Using VASP 6.6.1 with PBE, I obtained volume per atom and lattice parameter b for 10 crystals of space group I2_12_12_1. These are listed in the table.

| crystal | volume per atom (Å³) | b (Å) |
|---|---|---|
| GaBSbP | 19.34 | 5.3386 |
| ZnCdSeO | 19.66 | 5.4938 |
| Zn3Sn2PbAs2P4 | 24.65 | 5.8437 |
| ZnSnAsP | 24.72 | 5.8296 |
| AlInAsP | 24.79 | 5.8419 |
| ZnPbAsP | 26.15 | 5.9191 |
| AlGaSbAs | 26.71 | 5.9901 |
| InAgAsCl | 29.88 | 6.7098 |
| AlGaBiSb | 31.74 | 6.3351 |
| InAgTeSe | 31.91 | 6.4267 |

Crystals with a larger lattice parameter b mostly have a larger volume per atom as well. Zn3Sn2PbAs2P4 and ZnSnAsP are an exception. Zn3Sn2PbAs2P4 has the larger lattice parameter b (5.8437 Å against 5.8296 Å). Yet its volume per atom is smaller, at 24.65 Å³ against 24.72 Å³. I find the largest volume per atom for InAgTeSe (31.91 Å³) and the smallest for GaBSbP (19.34 Å³).

The densities here are likely slightly too low, since PBE usually gives volumes slightly larger than measured.